For 9 crystals that contain germanium, the table gives the formation energy, mean nearest-neighbour distance and density calculated with MACE-MPA-0 in MACE 0.3.16. Unlike the other columns, the mean atomic mass comes directly from the formula.

| crystal | structure | formation energy (eV/atom) | mean nearest-neighbour distance (Å) | density (g/cm³) | mean atomic mass (u) |
|---|---|---|---|---|---|
| Ni3PtSi2Ge2 | Amm2 | −0.316 | 2.4210 | 8.974 | 71.57 |
| TiGeO4 | P321 | −2.465 | 1.7815 | 2.531 | 30.75 |
| CrFeSiGe | P2_1 | −0.192 | 2.3265 | 6.953 | 52.14 |
| Ni5PdGe3 | Amm2 | −0.308 | 2.4026 | 9.069 | 68.64 |
| GePbB2C | Ima2 | 0.480 | 1.8643 | 6.537 | 62.69 |
| Si3Ge2PbC2 | Cm | 0.288 | 2.1335 | 5.298 | 57.59 |
| ZrGe3O8 | Pm | −2.110 | 1.8236 | 4.070 | 36.43 |
| VGe2Sb | R3m | 0.190 | 2.5944 | 6.681 | 79.49 |
| SiGePb2O8 | Pmmm | −1.361 | 1.9596 | 7.426 | 53.59 |

As a rule, a larger mean nearest-neighbour distance goes with a higher mean atomic mass in this table, though not in every case. Compared with GePbB2C, CrFeSiGe has the larger mean nearest-neighbour distance (2.3265 Å against 1.8643 Å), yet its mean atomic mass, at 52.14 u against 62.69 u, is lower. Of all entries, VGe2Sb has the largest mean nearest-neighbour distance, at 2.5944 Å, and TiGeO4 the smallest, at 1.7815 Å.